## Calculated surface energy, minimum direct gap and ionisation energy for films that contain oxygen

Below are 10 films that contain oxygen. Their surface energy, minimum direct gap and ionisation energy come from calculations with PBEsol, run in VASP.

\begin{tabular}{lrrrrr}
\hline
crystal & crystal structure & film & surface energy (J/m²) & minimum direct gap (eV) & ionisation energy (eV) \\
\hline
MgSn2O5(001) & Cmcm & 10.2 Å & 1.737 & 1.09 & 6.609 \\
RbKCu2O4(010) & Amm2 & 11.7 Å & 0.239 & 0.64 & 3.729 \\
ZrHfO4(110) & I4\_1/a & 3.6 Å & 0.987 & 3.72 & 6.135 \\
Mg2ZnO3(11-20) & P-3m1 & 6.0 Å & 1.999 & 1.32 & 4.812 \\
MgZnO2(100) & Pmn2\_1 & 9.8 Å & 1.247 & 2.13 & 5.754 \\
TiO2(001) & P4\_2/mnm & 4.4 Å & 2.094 & 1.45 & 5.386 \\
SnO2(001) & Pa-3 & 7.7 Å & 1.641 & 0.81 & 7.263 \\
GaAgO2(11-20) & P3m1 & 7.8 Å & -0.063 & 0.90 & 6.074 \\
Mg5Zn2O7(100) & C2/m & 9.4 Å & 1.358 & 2.76 & 4.663 \\
Li2TiO3(010) & Immm & 5.9 Å & 0.969 & 1.50 & 4.934 \\
\hline
\end{tabular}

The minimum direct gap is largest for ZrHfO4(110) (3.72 eV) and smallest for RbKCu2O4(010) (0.64 eV). The surface energy and the minimum direct gap show no clear relation in this table.